For 14 crystals that contain sulfur, the following table gives the entropy at 298 K, Grüneisen parameter, Poisson's ratio and shear modulus. These values come from calculations with PET-OMAD-S, carried out in UPET 0.3.1.

```
crystal     structure  entropy at 298 K (J/(K·mol of atoms))  Grüneisen parameter at 300 K  Poisson's ratio  shear modulus (GPa)
Ni3Pb2S2         R-3m                                  38.78                          1.64             0.34                24.30
Na2In2Se3S         Cm                                  38.68                          1.60             0.25                24.56
ZnCd2HgS4       P-4m2                                  36.62                          0.52             0.36                19.62
La4P3S          Pm-3m                                  36.36                          1.99             0.36                24.44
K2Li2TeS         Imma                                  35.00                          1.38             0.23                13.88
PdSbS           P2_13                                  33.76                          1.45             0.33                37.26
Na3LuY2S6        C2/m                                  32.27                          1.30             0.25                26.71
Na3Sc2InS6       C2/m                                  30.02                          1.35             0.24                31.52
CaMgS2         P4/mmm                                  28.82                          1.88             0.23                44.18
CaMg3S4         Pm-3m                                  27.44                          1.81             0.23                48.87
SnSO            P2_13                                  25.22                          1.10             0.38                26.91
Al2S3              Cc                                  24.29                          0.78             0.19                26.73
ZnBeS2          P-4m2                                  22.27                          0.76             0.27                45.75
Be2TeS          P-4m2                                  21.32                          1.18             0.22                49.36
```

The two ends of the table in entropy at 298 K are Ni3Pb2S2, with 38.78 J/(K·mol of atoms), and Be2TeS, with 21.32 J/(K·mol of atoms), the former having the highest entropy at 298 K and the latter the lowest entropy at 298 K. On the whole, the entropy at 298 K and the shear modulus move in opposite directions: where the entropy at 298 K is higher, the shear modulus is mostly lower, with some exceptions. Na2In2Se3S and K2Li2TeS run against this tendency. Na2In2Se3S has the higher entropy at 298 K (38.68 J/(K·mol of atoms) against 35.00 J/(K·mol of atoms)), while its shear modulus of 24.56 GPa is higher than the 13.88 GPa of K2Li2TeS.